For 16 crystals of space group Cm, the formation energy, bulk modulus, maximum zone-centre phonon frequency without LO shift and Young's modulus were calculated with MACE-MPA-0, using MACE, and are collected in the following table.

| crystal | formation energy (eV/atom) | bulk modulus (GPa) | max. phonon at Γ, no LO shift (cm⁻¹) | Young's modulus (GPa) |
|---|---|---|---|---|
| ZnCdHgTe3 | -0.387 | 37 | 158.6 | 39.62 |
| MnZn5Te4Se2 | -0.510 | 47 | 207.7 | 53.38 |
| Ge7Sn5 | 0.064 | 52 | 234.6 | 59.16 |
| Si4GeSn | 0.153 | 59 | 414.8 | 71.62 |
| Al2InAs3 | -0.392 | 68 | 343.6 | 77.02 |
| Al5Sb2As2P | -0.353 | 68 | 387.9 | 81.69 |
| Ga5InAs2N4 | -0.165 | 78 | 469.4 | 88.31 |
| Al4As3P | -0.519 | 88 | 389.0 | 97.54 |
| AlGa4BP6 | -0.320 | 82 | 501.1 | 105.27 |
| Hf5Se3S | -1.030 | 83 | 248.1 | 107.03 |
| In2GeSnO7 | -1.730 | 98 | 843.9 | 108.37 |
| Al3InCd2O8 | -2.228 | 158 | 645.6 | 127.43 |
| Co7PtSiGe7 | -0.296 | 153 | 322.3 | 182.09 |
| Ru8Si7Ge | -0.554 | 198 | 382.5 | 282.75 |
| FeCoB | -0.290 | 234 | 536.0 | 354.54 |
| TaW2Si5Ge | -0.301 | 244 | 372.1 | 394.56 |

Where the Young's modulus is higher, the bulk modulus is mostly higher too. Against this tendency, AlGa4BP6 has a higher Young's modulus than Al4As3P (105.27 GPa against 97.54 GPa) and still a lower bulk modulus (82 GPa against 88 GPa). Averaged over the 4 crystals that contain silicon, the bulk modulus comes to 164 GPa. The other crystals give a mean of 91 GPa. Of all crystals listed, TaW2Si5Ge has the highest bulk modulus, at 244 GPa, and ZnCdHgTe3 the lowest, at 37 GPa.

It cannot be concluded from these calculations that all of the crystals can be made. Some of them have so far existed only on paper.